The table holds 6 crystals that contain molybdenum with their band gap, Young's modulus, Debye temperature and bulk modulus, all calculated with r2SCAN+rVV10 using VASP 6.6.1.

| crystal | band gap (eV) | Young's modulus (GPa) | elastic Debye temperature (K) | bulk modulus (GPa) |
|---|---|---|---|---|
| Ba2NiMoO6 (Fm-3m) | 2.09 | 204 | 487 | 151.0 |
| MoSi2 (P6_222) | 0.15 | 401 | 712 | 225.2 |
| AlRu2Mo (Heusler) | 0.00 | 266 | 446 | 268.3 |
| MoB2 (P6/mmm) | 0.00 | 429 | 765 | 316.9 |
| Ru3Mo (Cu3Au type) | 0.00 | 446 | 529 | 326.7 |
| TiMoN2 (Imm2) | 0.00 | 607 | 904 | 342.0 |

On the whole the Young's modulus goes up with the bulk modulus, with some exceptions. One exception is AlRu2Mo: its bulk modulus is higher than that of MoSi2 (268.3 GPa against 225.2 GPa), yet its Young's modulus is lower (266 GPa against 401 GPa). Of all rows, TiMoN2 shows the highest Young's modulus, at 607 GPa. The lowest Young's modulus belongs to Ba2NiMoO6, at 204 GPa.